### Crystals that contain calcium: band gap, maximum zone-centre phonon frequency without LO shift and heat capacity at 300 K

In this exercise we work with 19 crystals that contain calcium, whose band gap, maximum zone-centre phonon frequency without LO shift and heat capacity at 300 K were computed at the PBEsol level in VASP. With PBEsol, calculated band gaps usually come out smaller than the measured values.

```
crystal      structure  band gap (eV)  max. phonon at Γ, no LO shift (cm⁻¹)  isobaric heat capacity at 300 K (J/(K·mol of atoms))
CaB6             Pm-3m          0.000                               1302.27                                                 13.52
CaCdC2O6           R-3          3.542                               1408.78                                                 16.27
CaScGeH          P-6m2          0.000                               1086.08                                                 20.81
Ca2N              R-3m          0.000                                407.61                                                 22.25
CaSi2           P4_332          0.000                                459.09                                                 22.49
CaF2          fluorite          7.204                                319.51                                                 22.53
SrCa3F8          Pm-3m          6.987                                392.82                                                 22.80
CaNi2Si2        I4/mmm          0.000                                361.45                                                 22.99
CaSi              Cmcm          0.000                                382.42                                                 23.46
CaCo2Ge2        I4/mmm          0.000                                307.65                                                 23.58
CaRu2Ge2        I4/mmm          0.000                                287.02                                                 23.81
CaRh2Ge2        I4/mmm          0.000                                270.90                                                 23.88
Ca5Se4S           Immm          1.887                                264.38                                                 24.09
Ca2PBr            R-3m          1.417                                265.15                                                 24.12
Ca2Ge     antifluorite          0.505                                190.53                                                 24.29
Ca2As           I4/mmm          0.000                                241.70                                                 24.55
Ca2Pb     antifluorite          0.623                                169.39                                                 24.61
Ca3Bi2           P-3m1          0.359                                172.81                                                 24.88
CaPb3       Cu3Au type          0.000                                153.86                                                 25.74
```

If the rows are compared pairwise, the one with the higher maximum zone-centre phonon frequency without LO shift usually has the lower heat capacity at 300 K. Compare CaSi with CaF2. With 382.42 cm⁻¹ against 319.51 cm⁻¹, CaSi has the higher maximum zone-centre phonon frequency without LO shift, and still its heat capacity at 300 K is higher: 23.46 J/(K·mol of atoms) against 22.53 J/(K·mol of atoms). The heat capacity at 300 K ranges from 13.52 J/(K·mol of atoms) for CaB6 up to 25.74 J/(K·mol of atoms) for CaPb3.